Using MACE-MPA-0 calculations run in MACE 0.3.16, the defect formation energy, outward shift of the neighbours and maximum shift of a host atom were determined for 9 point defects in crystals that contain antimony. The results are shown below.

\begin{tabular}{lrrrrr}
\hline
crystal & crystal structure & defect & defect formation energy (eV) & mean outward shift of neighbours (Å) & max. shift of a host atom (Å) \\
\hline
BiSbO4 & Cmmm & O vacancy (2-fold site), cell of 23 atoms & 2.57 & 0.1 & 0.430 \\
GaInSbAs & P3m1 & Ga vacancy (next to 4 As), cell of 35 atoms & 2.10 & -0.1 & 0.404 \\
Bi2Sb2Te5S & – & Sb-on-Te antisite (site 1 of 5), sheet, cell of 20 atoms & 0.69 & -0.1 & 0.185 \\
Ru3Sb & Cu3Au type & Ru-on-Sb antisite, cell of 32 atoms & -0.84 & -0.1 & 0.079 \\
Al2SbP & P-4m2 & Al-on-Sb antisite, cell of 32 atoms & 1.44 & -0.1 & 0.127 \\
Ga3InSb4 & P-4m2 & Ga-on-In antisite, cell of 32 atoms & -0.08 & -0.1 & 0.129 \\
Ta3Mn3Sb2 & Pmm2 & Mn-on-Sb antisite (site 1 of 2), cell of 32 atoms & 0.39 & -0.1 & 0.308 \\
NaBeSb & P6\_3/mmc & Sb vacancy, −1.6\% biaxial strain in the (0001) plane, cell of 23 atoms & 3.78 & -0.2 & 0.191 \\
Al4Sb2AsP & R3m & Al vacancy (next to 1 As and 3 Sb), cell of 31 atoms & 1.74 & -0.3 & 0.347 \\
\hline
\end{tabular}

In these crystals, a larger maximum shift of a host atom generally goes along with a higher defect formation energy. The trend does not hold for every pair. For the Ga vacancy in GaInSbAs the maximum shift of a host atom is 0.404 Å, larger than the 0.191 Å of the Sb vacancy in NaBeSb, but the defect formation energy of the Ga vacancy in GaInSbAs is 2.10 eV, which is lower than the 3.78 eV found for the Sb vacancy in NaBeSb. The maximum shift of a host atom ranges from 0.079 Å for the Ru-on-Sb antisite in Ru3Sb to 0.430 Å for the O vacancy in BiSbO4. Here the defects carry no charge, and each energy refers to exchange of atoms with the pure elements.